Crystals of two elements: density of states near the Fermi level and Fermi velocity

Calculations with vdW-DF-C09 in SIESTA gave the density of states near the Fermi level and Fermi velocity of 18 crystals of two elements shown in the table. Input structures: relaxed with PBEsol. The mean atomic mass listed for each crystal follows directly from its formula.

| crystal | structure | mean atomic mass (u) | DOS within 0.2 eV of the Fermi level (states/eV per atom) | mean Fermi velocity (×10⁵ m/s) |
|---|---|---|---|---|
| ZnPt3 | Cu3Au type | 163 | 0.850 | 4.52 |
| GaOs3 | Fm-3m | 160 | 1.006 | 2.91 |
| MnPt3 | Cu3Au type | 160 | 0.817 | 4.06 |
| TaNb | P2_1/m | 137 | 1.327 | 4.36 |
| NiAu | C2/m | 128 | 1.224 | 2.23 |
| CoPt | WC type | 127 | 0.998 | 3.62 |
| NiPt | P4/mmm | 127 | 1.517 | 3.13 |
| CoAg3 | Cmmm | 96 | 0.836 | 3.83 |
| CoRh3 | Cmmm | 92 | 1.768 | 3.07 |
| AlAg3 | Fm-3m | 88 | 0.261 | 13.54 |
| FePd | P3m1 | 81 | 1.012 | 2.79 |
| NbNi3 | I4/mmm | 67 | 0.421 | 4.02 |
| MoP | WC type | 63 | 0.380 | 6.35 |
| TiCo | WC type | 53 | 1.335 | 2.25 |
| NbB | Cmcm | 52 | 0.235 | 6.00 |
| NiSi | Pmmn | 43 | 0.273 | 5.89 |
| MnO | rock salt | 35 | 0.533 | 4.42 |
| Al3Co | P4/mmm | 35 | 0.452 | 5.75 |

Of all entries, AlAg3 has the highest Fermi velocity, at 13.54 ×10⁵ m/s, and NiAu the lowest, at 2.23 ×10⁵ m/s. Density of states near the Fermi level and Fermi velocity tend to move in opposite directions across the table. ZnPt3 departs from the tendency relative to NbNi3: density of states near the Fermi level 0.850 states/eV per atom against 0.421 states/eV per atom, Fermi velocity 4.52 ×10⁵ m/s against 4.02 ×10⁵ m/s. Its Fermi velocity is thus higher although its density of states near the Fermi level is higher.